How crystals of three elements compare in mean nearest-neighbour distance, formation energy and density

Using VASP and PBE, we calculated the mean nearest-neighbour distance, formation energy and density for 20 crystals of three elements, and the table shows the results. The mean atomic mass is not a calculated result. It follows directly from each crystal's formula.

```
crystal           mean nearest-neighbour distance (Å)  formation energy (eV/atom)  mean atomic mass (u)  density (g/cm³)
KNiS2 (C2/c)                                   2.4444                       -0.61                 40.48            2.838
Ni3RuSi8 (R-3m)                                2.3613                       -0.35                 41.82            5.017
SiSnS4 (Fmm2)                                  2.2342                       -0.41                 45.84            2.550
CoPdSi4 (R-3m)                                 2.3382                       -0.34                 46.28            5.333
ScIn3O6 (R3)                                   2.1273                       -2.03                 48.54            6.221
Cu3AsS4 (Pmn2_1)                               2.2871                       -0.20                 49.23            4.368
InCuO2 (P4mm)                                  2.0772                       -0.71                 52.59            6.621
YTaO4 (P-4m2)                                  2.1051                       -3.06                 55.64            7.910
Y2InN3 (P-3m1)                                 2.4100                       -1.06                 55.78            6.550
Zr4WC5 (R-3m)                                  2.3009                       -0.73                 60.88            8.123
GaIn3P4 (Cm)                                   2.4849                       -0.25                 67.26            4.469
Mn2CoPd (P-6m2)                                2.5586                        0.13                 68.81            8.213
FeCoPd (I4mm)                                  2.4881                        0.02                 73.73            9.453
TaMoC2 (P-3m1)                                 2.2336                       -0.10                 75.23           11.205
IrCo3C (Pm-3m)                                 2.0468                        0.27                 76.21           11.710
Zn5Te3Se2 (Cm)                                 2.5447                       -0.55                 86.76            5.328
RuW3N4 (P3m1)                                  2.0075                        0.04                 88.58           12.485
KNaAu4 (P6_3mc)                                3.0021                       -0.32                141.66           10.541
CuAg3Au8 (C222)                                2.7293                        0.10                163.58           13.350
CdPt5As (P4/mmm)                               2.6265                       -0.24                166.10           16.418
```

No crystal in the table exceeds the density of CdPt5As, at 16.418 g/cm³, and none falls below that of SiSnS4, at 2.550 g/cm³. Here density and mean atomic mass go hand in hand. Where the density is higher, the mean atomic mass is usually higher too. Zr4WC5 and Zn5Te3Se2 go against this trend. Zr4WC5 has the higher density (8.123 g/cm³ against 5.328 g/cm³), yet its mean atomic mass is lower, at 60.88 u against 86.76 u. The heavier atoms of Zn5Te3Se2 would, on their own, make it denser than Zr4WC5. What turns this around is the volume per atom, 27.04 Å³ for Zn5Te3Se2 and 12.44 Å³ for Zr4WC5. Density is mean atomic mass divided by that volume, so Zn5Te3Se2 ends up the less dense of the two.